This table collects calculated band gaps for 6 crystals of space group P3_121, obtained with MS2 in VASP. Structure relaxation had been done separately with PBEsol. The mean atomic mass is given by the composition and needs no calculation.

```json
[
  {"crystal": "BPO4", "mean atomic mass (u)": 18, "band gap (eV)": 7.7},
  {"crystal": "SiO2", "mean atomic mass (u)": 20, "band gap (eV)": 6.2},
  {"crystal": "TiO2", "mean atomic mass (u)": 27, "band gap (eV)": 3.8},
  {"crystal": "GeO2", "mean atomic mass (u)": 35, "band gap (eV)": 3.8},
  {"crystal": "SnO2", "mean atomic mass (u)": 50, "band gap (eV)": 2.0},
  {"crystal": "HgSe", "mean atomic mass (u)": 140, "band gap (eV)": 0.0}
]
```

Among these crystals, the band gap is largest for BPO4 (7.7 eV) and smallest for HgSe (0.0 eV). As a tendency, the mean atomic mass and the band gap move in opposite directions. Replacing one element by the next in its group decreases the band gap each time: SiO2 6.2 eV, GeO2 3.8 eV, SnO2 2.0 eV.